This table gives band gap, electron affinity and surface energy for 17 films that contain lead. The values are not measured. They were calculated with r2SCAN, using GPAW 26.7.0.

```
crystal	crystal structure	film	band gap (eV)	electron affinity (eV)	surface energy (J/m²)
Sn2Pb3S5(010)	C2/m	11.7 Å	1.494	3.02	0.06
SnPb4S5(010)	Immm	5.8 Å	1.762	2.69	0.10
SnPbTe2(110)	P4/mmm	6.4 Å	0.996	3.30	0.14
CdPbTeS(11-20)	R3m	4.2 Å	2.034	3.30	0.15
MgPbS2(010)	Pmmn	17.1 Å	1.752	2.97	0.15
Pb5Se2S3(010)	Immm	12.2 Å	1.528	3.09	0.17
CdSnPbTe3(11-20)	P3m1	8.8 Å	0.772	4.08	0.18
PbHBrO(100)	Pnma	10.9 Å	3.244	3.56	0.36
MgPbSe2(11-20)	R-3m	8.1 Å	2.121	3.20	0.37
Pb4TeSe2S(001)	C2/m	14.2 Å	1.366	4.12	0.38
Pb2TeS(11-20)	R-3m	10.9 Å	0.417	4.16	0.43
MgPbSeS(11-20)	P-6m2	9.9 Å	1.383	3.95	0.45
Li2GePbS4(100)	I-42m	16.2 Å	2.232	4.24	0.45
Pb5SeS4(100)	C2/m	6.2 Å	0.905	3.92	0.46
PbSO3(010)	P2_1/m	8.1 Å	2.840	3.32	0.48
Pb4Te3S(100)	C2/m	7.3 Å	0.338	4.85	0.59
PbSbAsO6(11-20)	P312	5.2 Å	3.593	3.33	0.70
```

Of all crystals in the table, Pb4Te3S(100) has the largest electron affinity and SnPb4S5(010) the smallest. The surface energy and the electron affinity tend to rise together: a higher surface energy usually goes with a larger electron affinity. The tendency does not hold for PbSbAsO6(11-20) and Pb2TeS(11-20). For PbSbAsO6(11-20), the surface energy is 0.70 J/m² and the electron affinity is 3.33 eV. For Pb2TeS(11-20), they are 0.43 J/m² and 4.16 eV. So PbSbAsO6(11-20) has the higher surface energy but the smaller electron affinity.